**Table of volume per atom, maximum zone-centre phonon frequency without LO shift and density of states near the Fermi level for crystals of three elements**

The table below contains 9 crystals of three elements, together with their volume per atom, maximum zone-centre phonon frequency without LO shift and density of states near the Fermi level as calculated in SIESTA 5.4.2 with WC.

| crystal | structure | volume per atom (Å³) | max. phonon at Γ, no LO shift (cm⁻¹) | DOS within 0.2 eV of the Fermi level (states/eV per atom) |
|---|---|---|---|---|
| Al2CoCu | P4/mmm | 12.2 | 363.85 | 0.49 |
| CaCd2S3 | Cmmm | 23.7 | 317.63 | 0.18 |
| CaIn2C2 | P2/m | 17.9 | 698.03 | 0.28 |
| NaCuAs | P6_3/mmc | 20.1 | 263.07 | 0.64 |
| Cd3Te2Se | I4/mmm | 25.9 | 135.90 | 0.38 |
| AuSn2Bi | P-3m1 | 27.5 | 134.34 | 0.46 |
| AgAuSn3 | C2 | 24.0 | 166.73 | 0.38 |
| KTiS2 | P-3m1 | 20.0 | 396.91 | 0.66 |
| MoSO | P4/nmm | 13.6 | 714.25 | 0.58 |

The maximum zone-centre phonon frequency without LO shift is highest for MoSO, at 714.25 cm⁻¹, and lowest for AuSn2Bi, at 134.34 cm⁻¹. In most cases, the crystals with a higher maximum zone-centre phonon frequency without LO shift are those with a smaller volume per atom. The tendency does not hold for every pair. For CaIn2C2, the maximum zone-centre phonon frequency without LO shift is higher than for Al2CoCu (698.03 cm⁻¹ and 363.85 cm⁻¹), but the volume per atom is larger (17.9 Å³ and 12.2 Å³).